**Crystals of space group Pm-3m that contain bromine: band gaps**

We take 6 crystals of space group Pm-3m that contain bromine and compare their band gaps, calculated with PBE using ABINIT. The mean atomic mass column comes from the formula alone, not from the calculations.

| crystal | band gap (eV) | mean atomic mass (u) |
|---|---|---|
| Li4BrCl3 | 5.81 | 27 |
| Li4Br3Cl | 5.18 | 38 |
| Na3BrO | 1.88 | 33 |
| Ce3GaBr3 | 0.00 | 104 |
| GaBi3Br3 | 0.00 | 134 |
| GaIn3Br3 | 0.00 | 93 |

A larger band gap usually comes with a lower mean atomic mass here, with some exceptions. Compare Li4Br3Cl and Na3BrO. The band gap of Li4Br3Cl is larger (5.18 eV against 1.88 eV), but its mean atomic mass is higher (38 u against 33 u). For the 3 crystals that contain gallium, the mean band gap comes to 0.00 eV. The others average 4.29 eV.